Calculated electron affinity, minimum direct gap and ionisation energy for films that contain hafnium

We calculated the electron affinity, minimum direct gap and ionisation energy of 8 films that contain hafnium with HSE06@PBE, using GPAW 26.7.0, and collect the values below. Structures used here come from earlier relaxations with r2SCAN.

<table>
<tr><th>crystal</th><th>crystal structure</th><th>film</th><th>electron affinity (eV)</th><th>minimum direct gap (eV)</th><th>ionisation energy (eV)</th></tr>
<tr><td>Y2HfO5(001)</td><td>Cmcm</td><td>16.1 Å</td><td>1.1</td><td>4.647</td><td>5.6</td></tr>
<tr><td>HfSnO4(100)</td><td>Cmmm</td><td>10.1 Å</td><td>5.6</td><td>2.936</td><td>8.5</td></tr>
<tr><td>HfGeO4(010)</td><td>Cmmm</td><td>13.3 Å</td><td>5.4</td><td>3.223</td><td>8.7</td></tr>
<tr><td>HfSe2(001)</td><td>P2_1/c</td><td>6.6 Å</td><td>4.3</td><td>2.279</td><td>6.6</td></tr>
<tr><td>MgHf2O5(001)</td><td>Cmcm</td><td>15.5 Å</td><td>1.5</td><td>5.426</td><td>6.7</td></tr>
<tr><td>HfSiO4(010)</td><td>Cmmm</td><td>6.6 Å</td><td>4.5</td><td>4.065</td><td>8.6</td></tr>
<tr><td>Hf2N2O(101)</td><td>I4/mmm</td><td>7.4 Å</td><td>1.9</td><td>4.240</td><td>5.8</td></tr>
<tr><td>MgHfIn2O6(11-20)</td><td>P-3m1</td><td>3.5 Å</td><td>3.7</td><td>3.589</td><td>7.3</td></tr>
</table>

At the top of the minimum direct gap range stands MgHf2O5(001) with 5.426 eV. At the bottom stands HfSe2(001) with 2.279 eV. The table shows a tendency for the electron affinity to drop as the minimum direct gap rises. Compare HfGeO4(010) and HfSe2(001): the minimum direct gap is 3.223 eV for HfGeO4(010) and 2.279 eV for HfSe2(001), while the electron affinity is 5.4 eV and 4.3 eV. Against the tendency, the electron affinity of HfGeO4(010) is larger.